Values of substitution energy and maximum atomic spin moment are given for 10 point defects in crystals that contain oxygen. All were obtained from LDA calculations performed with SIESTA.

```
crystal    crystal structure                      defect  substitution energy (eV)  max. spin moment of an atom (μB)
TiMnIn2O6              P-6m2  Sn-doped, cell of 30 atoms                     0.544                              3.22
TiSnO4                  Cmmm   V-doped, cell of 24 atoms                     2.538                              0.88
Ta2O5                   Cmmm   N-doped, cell of 28 atoms                     4.495                              0.63
Mg4GeSnO8               P3m1  Li-doped, cell of 28 atoms                     4.531                              0.19
Na2SiO3               Cmc2_1   N-doped, cell of 36 atoms                     4.891                              0.51
SrO                rock salt   N-doped, cell of 32 atoms                     5.622                              0.79
BaZrO3      cubic perovskite  In-doped, cell of 35 atoms                     6.083                              0.52
BaMoO4                I4_1/a  Na-doped, cell of 24 atoms                     6.123                              0.09
LiAlO2                  R-3m  Cd-doped, cell of 64 atoms                     7.285                              0.29
MgSiO3                   R-3  Au-doped, cell of 70 atoms                     8.687                              0.49
```

The substitution energy ranges from 0.544 eV for Sn-doped TiMnIn2O6 to 8.687 eV for Au-doped MgSiO3. Crystals with a larger maximum atomic spin moment generally have a lower substitution energy. Although In-doped BaZrO3 has a larger maximum atomic spin moment than Li-doped Mg4GeSnO8 (0.52 μB and 0.19 μB), its substitution energy of 6.083 eV is higher than the 4.531 eV of Li-doped Mg4GeSnO8. The pure elements serve as the reference for exchanged atoms in the defect energies, all defects being neutral.